The table lists the calculated Poisson's ratio and minimum optical phonon frequency of 9 crystals that contain phosphorus, obtained at the GFN1-xTB level with tblite.

```
crystal            Poisson's ratio  min. optical phonon at Γ (cm⁻¹)
Al8As5P3 (P2)               0.2963                               69
Al4As3P (R3m)               0.3065                               40
Al5InAs4P2 (Pmm2)           0.3322                               29
In2AsP (F-43m)              0.3630                               18
BP (P6_3/mmc)               0.2825                             −260
Al2AsP (R-3m)               0.3119                              157
Al3GaInP5 (R3m)             0.2898                               45
Ga4As3P (P-43m)             0.2827                               67
Al6AsP5 (P3m1)              0.2800                               47
```

The minimum optical phonon frequencies did not follow the Poisson's ratios in any evident way. No crystal in the table exceeded the Poisson's ratio of In2AsP, which came to 0.3630, and none fell below the 0.2800 of Al6AsP5. The phonon table followed the usual practice of writing imaginary frequencies as negative numbers. Wherever one appeared, it indicated that the structure was not stable in this form.